We report the maximum atomic spin moment, degree of spin polarisation near the Fermi level and density of states near the Fermi level of 8 crystals of space group Pmm2 that contain platinum. The values were obtained from PBE calculations in FLEUR MaX-R8.1. The calculations do not provide the mean atomic mass. It is obtained from the formula of each crystal.

\begin{tabular}{lrrrr}
\hline
crystal & mean atomic mass (u) & max. spin moment of an atom (μB) & degree of spin polarisation (\%) & DOS within 0.2 eV of the Fermi level (states/eV per atom) \\
\hline
MnNi4Pt2Ru & 97.6 & 3.616 & 3.6 & 1.3 \\
MnCoNi4Pt2 & 92.4 & 3.557 & 61.2 & 1.1 \\
MnFeNi4Pt2 & 92.0 & 3.546 & 32.1 & 0.7 \\
MnNi4PdPt2 & 98.3 & 3.454 & 37.3 & 1.3 \\
MnFe2Pt & 90.4 & 3.368 & 14.8 & 0.8 \\
Fe2Ni3Pd2Pt & 87.0 & 3.166 & 58.5 & 0.8 \\
CoNiPt2 & 126.9 & 1.980 & 62.8 & 1.1 \\
CoCuAuPt & 128.6 & 1.963 & 69.7 & 0.9 \\
\hline
\end{tabular}

There is a tendency for the maximum atomic spin moment to be smaller where the degree of spin polarisation near the Fermi level is higher. MnCoNi4Pt2 and MnFe2Pt run against this tendency. MnCoNi4Pt2 has the higher degree of spin polarisation near the Fermi level of the two (61.2 % against 14.8 %), yet its maximum atomic spin moment is larger (3.557 μB against 3.368 μB). A mean degree of spin polarisation near the Fermi level of 64.6 % is found for the 3 crystals that contain cobalt, while the other crystals average 29.3 %.

Whether all of these crystals can be made is not settled by such calculations. Some of them exist only on paper.